**Calculated band gap and ionisation energy of films with (110) faces**

This table contains 15 films with (110) faces. Their band gap and ionisation energy were computed in CP2K 2026.2 with PBE. Before the values were calculated, the structures were relaxed with r2SCAN.

```
crystal,crystal structure,film,band gap (eV),ionisation energy (eV)
ZrCoBi(110),half-Heusler,8.8 Å,0.264,4.0
Ge(110),diamond,"18.3 Å, H-capped",0.424,4.2
ScNiSb(110),half-Heusler,4.3 Å,0.439,3.8
AlAs(110),–,"14 Å, As at the surface",0.896,5.3
Si3Ge(110),Cmcm,"12.7 Å, H-capped",1.041,4.7
GaCuS2(110),I-42d,11.3 Å,1.344,5.3
InAgS2(110),I-42d,6.3 Å,1.593,5.8
LiMgAs(110),half-Heusler,4.4 Å,1.667,4.7
AgGaS2(110),I-42d,8.2 Å,1.792,6.0
SiGeO4(110),I4_1md,8.6 Å,3.011,8.7
RbBr(110),rock salt,9.9 Å,3.712,5.4
Li2SiO3(110),Cmc2_1,4.6 Å,4.131,6.6
LuPO4(110),I4_1/amd,4.8 Å,4.294,7.5
Rb2SiF6(110),Fm-3m,6.1 Å,6.569,8.0
K2SiF6(110),Fm-3m,11.4 Å,6.937,8.3
```

Where the band gap is larger, the ionisation energy is mostly higher too. One exception is given by LuPO4(110), whose band gap (4.294 eV) is larger than that of SiGeO4(110) (3.011 eV) while its ionisation energy (7.5 eV) is lower than that of SiGeO4(110) (8.7 eV). A mean band gap of 4.338 eV is found for the 5 crystals that contain silicon, compared with 1.643 eV for the rest.